How gallium-doped crystals compare in distance to the site's neighbours and maximum gap near the Fermi level

For 7 gallium-doped crystals, we calculated the distance to the site's neighbours and maximum gap near the Fermi level with PBEsol, using VASP 6.6.1, and gathered the results in the table.

```
crystal   crystal structure                             defect  mean distance to neighbours (Å)  max. gap near the Fermi level (eV)
SiCO4                C222_1         Ga-doped, cell of 24 atoms                            1.805                               5.815
SiO2                     P1         Ga-doped, cell of 24 atoms                            1.818                               5.297
CaMgC2O6                R-3         Ga-doped, cell of 40 atoms                            1.758                               4.620
Si2GeN4                  Pm         Ga-doped, cell of 28 atoms                            1.868                               3.613
In2S3                  P6_1         Ga-doped, cell of 30 atoms                            2.440                               1.660
Bi4Se5S                   –  Ga-doped, sheet, cell of 20 atoms                            2.991                               0.956
AlCuTe2               I-42d         Ga-doped, cell of 32 atoms                            2.644                               0.890
```

- There is a clear tendency here for a larger distance to the site's neighbours to come with a smaller maximum gap near the Fermi level.
- Ga-doped SiCO4 and Ga-doped CaMgC2O6 go against this trend. Ga-doped SiCO4 has the larger distance to the site's neighbours (1.805 Å against 1.758 Å), yet its maximum gap near the Fermi level is larger, at 5.815 eV against 4.620 eV.
- Averaged over the 3 crystals that contain oxygen, the distance to the site's neighbours is 1.794 Å. Averaged over all the others, it is 2.486 Å.
- No crystal in the table exceeds the distance to the site's neighbours of Ga-doped Bi4Se5S, at 2.991 Å, and none falls below that of Ga-doped CaMgC2O6, at 1.758 Å.